Calculated density and volume per atom of crystals of two elements

The table below contains 12 crystals of two elements, together with their density and volume per atom as calculated in VASP with PBE. The column of mean atomic mass requires no calculation, as it is determined by the formula.

```
crystal     structure  density (g/cm³)  volume per atom (Å³)  mean atomic mass (u)
Y4Pb3           Pm-3m              6.8                  34.2                   140
CdBi2        P6_3/mmc              8.9                  33.1                   177
SrNb        rock salt              4.7                  31.6                    90
Sb2As    antifluorite              6.2                  28.4                   106
NdMo        rock salt              7.8                  25.6                   120
NbSi         P6_3/mmc              4.8                  21.0                    60
GaAs           P6/mmm              6.3                  19.2                    72
W3Mo2           P-6m2             13.6                  18.1                   149
Mg2O               P1              2.2                  16.3                    22
Al3Os      Cu3Au type              7.8                  14.5                    68
Zn3C            P-6m2              6.3                  13.6                    52
TiB         NiAs type              4.0                  12.2                    29
```

The volume per atom ranges from 12.2 Å³ for TiB to 34.2 Å³ for Y4Pb3. As a general tendency, the mean atomic mass is higher where the volume per atom is larger. The tendency does not hold for every pair. For SrNb, the volume per atom is larger than for W3Mo2 (31.6 Å³ and 18.1 Å³), but the mean atomic mass is lower (90 u and 149 u).